For 8 crystals that contain chlorine I have put together the band gaps below. None of these numbers are measured. They come from PBE0 calculations run in VASP. The crystal structures themselves had been relaxed beforehand with a different method, PBE+D3(BJ). Only the mean atomic mass is not a calculated value here. It is taken from the formula of each crystal.

| crystal | mean atomic mass (u) | band gap (eV) |
|---|---|---|
| Br2Cl3F3 (Cm) | 40.4 | 3.643 |
| TiCl4 (P2/c) | 37.9 | 4.455 |
| ZrTiCl8 (P2) | 42.3 | 4.464 |
| MgZnBr3Cl (P-1) | 60.8 | 5.508 |
| ZrCl4 (P2/c) | 46.6 | 5.609 |
| Mg2Zn2Br3Cl5 (P1) | 49.7 | 5.800 |
| Mg2ZnCdCl8 (P-1) | 42.5 | 6.327 |
| MgZnCl4 (C2/m) | 38.6 | 6.660 |

The band gap does not follow the mean atomic mass in any obvious way in this set. Of the crystals in the table, MgZnCl4 has the largest band gap (6.660 eV) and Br2Cl3F3 the smallest band gap (3.643 eV). A similar mean atomic mass does not guarantee a similar band gap. ZrTiCl8 and Mg2ZnCdCl8 sit at 42.3 u and 42.5 u, yet their band gap values are 4.464 eV and 6.327 eV. If you separate out the 4 crystals that contain zinc, their mean band gap is 6.074 eV, compared with 4.543 eV for the rest.

Calculations of this sort don't establish that each crystal can be made, and some of them exist only on paper.